Point defects in crystals that contain silicon and their calculated density of states near the Fermi level and distance to the site's neighbours

Below are the density of states near the Fermi level and distance to the site's neighbours of 13 point defects in crystals that contain silicon. All values were calculated at the revTPSS level with VASP.

| crystal | crystal structure | defect | DOS within 0.4 eV of the Fermi level (states/eV per atom) | mean distance to neighbours (Å) |
|---|---|---|---|---|
| Co3NiSi8 | Pmmm | Cu-doped, cell of 24 atoms | 0.19 | 2.36 |
| Ni2Si | Pnma | 25% Al | 0.42 | 2.44 |
| Si2GeSn | P3m1 | 25% Ga | 0.21 | 2.48 |
| Hf2PtIrSi2 | Pmc2_1 | Au-doped, cell of 24 atoms | 0.42 | 2.54 |
| SiSn | R3m | 20% Ga | 0.25 | 2.60 |
| Ta5Si3 | P6_3/mcm | Mo-doped, cell of 32 atoms | 0.61 | 2.60 |
| Ni3PtSi4 | R3 | 25% Al | 0.28 | 2.63 |
| W2Si3Ge | I4_1md | As-doped, cell of 24 atoms | 0.19 | 2.67 |
| WSiGe | I4mm | 20% Ta | 0.24 | 2.68 |
| PdPt3Si2 | C222 | Au-doped, cell of 24 atoms | 0.29 | 2.72 |
| Ti4Ni4Si3Ge | Pm | 25% Sc | 0.63 | 2.76 |
| PtSi | Pnma | 25% Sb | 0.30 | 2.80 |
| Si3GeSn2 | P3m1 | 25% Bi | 0.25 | 2.85 |

I see no clear relation between the distance to the site's neighbours and the density of states near the Fermi level in this table. The distance to the site's neighbours ranges from 2.36 Å for Cu-doped Co3NiSi8 to 2.85 Å for Si3GeSn2 with 25% Bi.